The table lists volume per atom, band gap on the k-point mesh and net spin moment per atom for 14 crystals of space group Cm that contain oxygen, calculated with PBE+U in VASP 6.6.1. A gap below 0.1 eV counts as zero. Unlike the other columns, the mean atomic mass is taken from the formula.

```
crystal      volume per atom (Å³)  gap on the k-point mesh (eV)  net moment per atom (μB)  mean atomic mass (u)
Ti3TlNiO8                    11.8                           0.0                      0.00                 41.13
Co2SnPO7                     12.5                           0.0                      0.00                 34.50
Ba2Tl2CoO6                   16.6                           0.0                      0.25                 76.21
RbNiSn3O8                    13.8                           0.2                      0.08                 48.33
LiV6O15                      12.8                           0.3                      0.04                 25.12
Cr7SbO12                     10.7                           0.8                      1.05                 33.89
V7NiO12F4                    10.9                           0.8                      0.46                 28.47
RbV4O8                       12.0                           1.0                      0.39                 32.09
Cr3Fe2CoO8                   11.0                           1.1                      0.07                 32.47
Mn4CrB3O10                   10.6                           1.9                      0.17                 25.79
LiV4Bi5O18                   13.1                           2.1                      0.00                 55.13
Ta4Fe3O13                    14.9                           2.1                      0.20                 54.97
VCo2AsO7                     12.4                           2.2                      0.00                 32.34
MgZn3Cr8O16                  10.9                           3.0                      0.00                 31.87
```

The largest volume per atom belongs to Ba2Tl2CoO6, at 16.6 Å³. The smallest volume per atom belongs to Mn4CrB3O10, at 10.6 Å³. A larger volume per atom tends to go with a higher mean atomic mass, with some exceptions. Compared with Cr7SbO12, LiV6O15 has the larger volume per atom (12.8 Å³ against 10.7 Å³), yet its mean atomic mass of 25.12 u is lower than the 33.89 u of Cr7SbO12. For the 4 crystals that contain chromium, the volume per atom averages 10.8 Å³. The remaining crystals average 13.1 Å³.